Calculations with PBEsol in VASP 6.6.1 provided the band gap, formation energy and mean nearest-neighbour distance of 12 crystals of space group I-4, which are summarized in the table below. Note on the table: the mean atomic mass follows from the formula and is not an output of the calculations. As is usual for PBEsol, the calculated band gaps are likely smaller than measured ones.

| crystal | mean atomic mass (u) | band gap (eV) | formation energy (eV/atom) | mean nearest-neighbour distance (Å) |
|---|---|---|---|---|
| Zn2SiSnSb4 | 95.57 | 0.2 | 0.03 | 2.635 |
| InTlAg2S4 | 82.90 | 0.0 | -0.29 | 2.497 |
| MgAu2SnS4 | 83.15 | 0.0 | -0.41 | 2.451 |
| GaCu2BTe4 | 89.75 | 0.7 | -0.03 | 2.399 |
| MgCu2SnS4 | 49.79 | 0.3 | -0.63 | 2.321 |
| GaCu2BSe4 | 65.44 | 0.9 | -0.29 | 2.200 |
| GaCu2BS4 | 41.98 | 1.8 | -0.51 | 2.064 |
| BaMgWMoO8 | 47.45 | 3.1 | -2.42 | 1.903 |
| LiLaMo2O8 | 38.81 | 3.5 | -2.49 | 1.889 |
| HfZn4SiO8 | 42.58 | 2.4 | -2.14 | 1.833 |
| Ti2SiGeO8 | 27.04 | 2.6 | -2.63 | 1.767 |
| LiGeBO4 | 22.05 | 4.6 | -2.20 | 1.591 |

At the upper end of the mean nearest-neighbour distance column stands Zn2SiSnSb4 with 2.635 Å. At the lower end stands LiGeBO4 with 1.591 Å. When the crystals are compared pairwise, the one with the higher mean atomic mass mostly has the larger mean nearest-neighbour distance too. An exception is found in GaCu2BTe4 and InTlAg2S4. The mean atomic mass is 89.75 u for GaCu2BTe4 and 82.90 u for InTlAg2S4, so GaCu2BTe4 has the higher mean atomic mass, while its mean nearest-neighbour distance, 2.399 Å, is smaller than that of InTlAg2S4, 2.497 Å. For GaCu2BS4 2.064 Å, GaCu2BSe4 2.200 Å, GaCu2BTe4 2.399 Å, where a single element is exchanged for heavier members of its group, each step raises the mean nearest-neighbour distance.